Minimum optical phonon frequency, maximum zone-centre phonon frequency without LO shift and transverse speed of sound for a set of crystals that contain antimony

This data set holds 17 crystals that contain antimony with their minimum optical phonon frequency, maximum zone-centre phonon frequency without LO shift and transverse speed of sound, all calculated with SevenNet-l3i5 using SevenNet.

```
crystal       structure  min. optical phonon at Γ (cm⁻¹)  max. phonon at Γ, no LO shift (cm⁻¹)  transverse speed of sound (km/s)
LaTi2SbO6            Cm                            53.13                                566.85                               2.9
AlSb3As4           Pmm2                            37.95                                270.36                               1.8
TaPb2SbS6          C2/m                           −61.35                                377.56                               1.5
Al2In3Sb3As2       Imm2                            32.94                                302.39                               1.9
In2SbAs           P-4m2                            39.46                                189.14                               1.7
LiTi2SbS6            R3                            59.21                                320.41                               2.3
Sr3Si2Sb4          C2/c                            29.50                                402.16                               1.8
InB4Sb5              Cm                            41.78                                535.18                               2.4
Sr2BiSbO6          C2/m                            74.03                                658.40                               2.5
Y2AlRe2Sb          Amm2                            63.47                                363.98                               2.1
Zn3GaNi3Sb         Amm2                            41.88                                239.58                               1.7
Al2GaInSbP3          P1                            70.25                                400.59                               2.9
GaBSbAs             R3m                            73.80                                555.03                               2.3
Li6SbAsO8            P2                           131.21                                702.48                               3.8
TaSbO5             Amm2                            35.19                                856.54                               3.2
Y2V2AlSb           Amm2                            76.06                                323.77                               2.7
Al3GaSb2As2        Pmm2                            53.79                                337.13                               2.4
```

In most pairs of crystals, the one with the higher transverse speed of sound also had the higher maximum zone-centre phonon frequency without LO shift. Al2In3Sb3As2 and TaPb2SbS6 did not fit this. The transverse speed of sound of Al2In3Sb3As2 was higher (1.9 km/s against 1.5 km/s), but its maximum zone-centre phonon frequency without LO shift, 302.39 cm⁻¹, was lower than the 377.56 cm⁻¹ of TaPb2SbS6. The transverse speed of sound ranged from 1.5 km/s for TaPb2SbS6 to 3.8 km/s for Li6SbAsO8. The mean transverse speed of sound was 3.1 km/s for the 4 crystals that contain oxygen and 2.1 km/s for the rest.

A negative frequency in the phonon table stood for an imaginary one, which meant that the structure was not stable in this form.